Net spin moment per atom, mean nearest-neighbour distance and work function for a set of films that contain nickel

The values in the table below are the net spin moment per atom, mean nearest-neighbour distance and work function of 16 films that contain nickel, calculated with PBEsol using the unnamed code.

```
crystal            crystal structure                     film  net moment per atom (μB)  mean nearest-neighbour distance (Å)  work function (eV)
MnFe2Ni3B3(010)                    –   8 Å, Mn at the surface                      0.91                                2.027               3.914
Fe4Ni(100)                         –  12 Å, Fe at the surface                      2.19                                2.380               4.245
Mn4Ni4N(111)                       –   8 Å, Ni at the surface                      0.07                                1.987               5.195
FeNi(110)                     P4/mmm                   14.0 Å                      1.62                                2.448               4.728
Mn2NiAuSb2(11-20)                R3m                    6.4 Å                      1.39                                2.510               4.529
TiNi2Si3(111)                      –  12 Å, Ti at the surface                      0.04                                2.318               3.367
Y4CrNi3(001)                       –  11 Å, Cr at the surface                      0.53                                2.657               3.285
CoNiPd2(110)                    Pmm2                    6.4 Å                      0.86                                2.473               5.174
FeNi2Pt2(10-11)                 R-3m                    4.6 Å                      0.89                                2.381               5.455
Co2Ni3Pd(100)                      –   8 Å, Co at the surface                      1.01                                2.383               4.448
MnCoNiPt(110)                   Pmm2                    6.4 Å                      1.63                                2.463               5.033
Mn2CoNiP2(010)                P2_1/m                    6.8 Å                      0.96                                2.220               4.672
MnFeNi2(001)                       –   9 Å, Mn at the surface                      1.80                                2.439               4.633
Al6Co4Ni5Ru5(110)                  –  10 Å, Co at the surface                      0.47                                2.443               5.081
Fe3NiRu(100)                       –  12 Å, Ru at the surface                      1.58                                2.404               4.806
Fe5CoNi4(110)                   P2/m                    6.4 Å                      1.81                                2.393               4.621
```

In this set of crystals, knowing the net spin moment per atom tells you little about the mean nearest-neighbour distance. Averaged over the 7 crystals that contain iron, the net spin moment per atom is 1.54 μB, compared with 0.77 μB for the rest.